The table lists the band gap and effective electron mass of 8 crystals of space group R-3m, calculated with LDA in Quantum ESPRESSO 7.5. All structures were first relaxed with PBEsol, a method other than the one used here. The calculations do not provide the mean atomic mass. It is obtained from the formula of each crystal.

\begin{tabular}{lrrr}
\hline
crystal & mean atomic mass (u) & band gap (eV) & electron mass (mₑ) \\
\hline
Ba3Ta2O8 & 69 & 4.38 & 0.42 \\
NaTlO2 & 65 & 0.59 & 0.22 \\
CdPbS2 & 96 & 0.65 & 0.22 \\
Li9PN2 & 10 & 0.97 & 0.36 \\
YAlN2 & 36 & 0.58 & 0.31 \\
Ca6As3P & 50 & 0.85 & 0.57 \\
LiAg3H4F8 & 30 & 1.61 & 0.60 \\
CuScO2 & 35 & 2.17 & 0.65 \\
\hline
\end{tabular}

Crystals with a larger band gap tend to have a larger effective electron mass as well. Ba3Ta2O8 and LiAg3H4F8 run against this tendency. Ba3Ta2O8 has the larger band gap of the two (4.38 eV against 1.61 eV), yet its effective electron mass is smaller (0.42 mₑ against 0.60 mₑ).